Computed ionisation energy, band gap and surface energy of selected films that contain arsenic

The table lists the ionisation energy, band gap and surface energy of 8 films that contain arsenic, calculated with PBEsol in VASP.

```
crystal	crystal structure	film	ionisation energy (eV)	band gap (eV)	surface energy (J/m²)
Al2In3As3P2(010)	Cm	6.2 Å	5.3	0.5	0.7
Al3Ga2AsP4(010)	Cm	5.8 Å	5.5	0.3	1.0
AlAuAsBr(010)	Cc	22.8 Å	5.2	1.6	0.3
Ga5SbAs2P2(100)	Imm2	4.0 Å	4.7	0.8	0.6
Ga3In2SbAs4(010)	Cm	4.2 Å	5.1	1.4	0.5
AlInSbAs(11-20)	P3m1	4.3 Å	5.4	1.7	0.5
In5As4P(100)	I-4m2	8.6 Å	5.0	0.9	0.6
GaIn4Sb3As2(11-20)	R3m	8.9 Å	4.7	0.8	0.4
```

For the majority of entries, a higher surface energy is accompanied by a smaller band gap. Ga3In2SbAs4(010) and GaIn4Sb3As2(11-20) depart from this tendency. Ga3In2SbAs4(010) has the higher surface energy (0.5 J/m² against 0.4 J/m²), yet its band gap (1.4 eV) is larger than that of GaIn4Sb3As2(11-20) (0.8 eV).